Table of volume per atom and lattice parameter c for crystals of space group Ccce

We list 7 crystals of space group Ccce in the table below. Each row shows the volume per atom and lattice parameter c of one crystal. These values were computed with SevenNet-l3i5 in SevenNet.

| crystal | volume per atom (Å³) | c (Å) |
|---|---|---|
| AuPb4 | 29.572 | 6.8014 |
| AuSn4 | 26.334 | 6.6027 |
| PdSn4 | 24.823 | 6.4628 |
| PtSn4 | 24.752 | 6.4431 |
| In4Ni | 23.108 | 6.1889 |
| Sr3Ir2O7 | 13.685 | 5.5738 |
| PtSi4 | 15.753 | 5.5389 |

AuPb4 has the largest volume per atom in the table, at 29.572 Å³. Sr3Ir2O7 has the smallest, at 13.685 Å³. In most cases, the crystal with the larger lattice parameter c also has the larger volume per atom. Compare Sr3Ir2O7 with PtSi4. The lattice parameter c is larger for Sr3Ir2O7 (5.5738 Å against 5.5389 Å). The volume per atom is smaller for Sr3Ir2O7 (13.685 Å³ against 15.753 Å³). This runs against the tendency.